## Crystals that contain copper: volume per atom and minimum direct gap

For 10 crystals that contain copper, the volume per atom and minimum direct gap were calculated with r2SCAN, using the unnamed code, and are given in the following table.

```
crystal    structure  volume per atom (Å³)  minimum direct gap (eV)
LiIn2CuS4        I-4                  21.9                    1.149
CuSbS2          Pnma                  21.0                    0.987
Cu2ZnSnS4        I-4                  19.8                    0.474
TiZnCu2S4        I-4                  18.8                    1.245
Cu3PSe2S2         C2                  18.7                    0.792
Cu2GeS3           Cc                  18.3                    0.433
LaCuO2          R-3m                  18.1                    2.752
Cu2HIO          Pnma                  17.7                    1.040
YCuO2           R-3m                  15.3                    2.951
GaCuO2        Pna2_1                  11.8                    0.301
```

Of all crystals listed, LiIn2CuS4 has the largest volume per atom (21.9 Å³) and GaCuO2 the smallest (11.8 Å³). No systematic dependence of the minimum direct gap on the volume per atom can be discerned among the crystals listed.